Table of change in volume per atom, distance to the site's neighbours and maximum atomic spin moment for point defects in crystals that contain silver

We look at 9 point defects in crystals that contain silver in this table. The change in volume per atom, distance to the site's neighbours and maximum atomic spin moment were calculated with r2SCAN, using VASP.

```
crystal    crystal structure                      defect  change in volume (%)  mean distance to neighbours (Å)  max. spin moment of an atom (μB)
AlAgS2                 I-42d  Pb-doped, cell of 32 atoms                  3.43                             2.66                             0.129
AgAuF4                I4/mcm  Pb-doped, cell of 24 atoms                  2.69                             2.51                             0.166
TiAg3             Cu3Au type                      25% Hf                  1.38                             2.94                             1.533
CoCu2Ag                 P3m1                      25% Fe                  0.54                             2.66                             3.144
K3Ag3As2                R-3m  Si-doped, cell of 32 atoms                  0.01                             2.50                             0.152
VAgSeO                  Pmm2                       25% N                 −0.84                             1.84                             1.928
KAgO2                   Cmcm                      25% Sr                 −2.16                             2.55                             0.208
Cs2InAgF6              Fm-3m                     16.7% O                 −5.08                             2.01                             0.434
AgIO3                   P6_3                     16.7% W                 −5.18                             1.78                             0.070
```

Of all crystals here, Pb-doped AlAgS2 has the largest change in volume per atom: 3.43 %. AgIO3 with 16.7% W has the smallest change in volume per atom: −5.18 %. In most cases a larger distance to the site's neighbours goes with a larger change in volume per atom. Compare CoCu2Ag with 25% Fe with Pb-doped AgAuF4. The distance to the site's neighbours is 2.66 Å for CoCu2Ag with 25% Fe and 2.51 Å for Pb-doped AgAuF4. By the tendency, you would expect the opposite of what we find: the change in volume per atom of CoCu2Ag with 25% Fe is smaller, 0.54 % against 2.69 %. Compare KAgO2 with 25% Sr with Si-doped K3Ag3As2 as well. For KAgO2 with 25% Sr, the distance to the site's neighbours is larger: 2.55 Å against 2.50 Å. The change in volume per atom of KAgO2 with 25% Sr is smaller all the same, with −2.16 % against 0.01 %. The mean change in volume per atom is −2.73 % for the 3 crystals that contain oxygen. It is 0.49 % for all the others.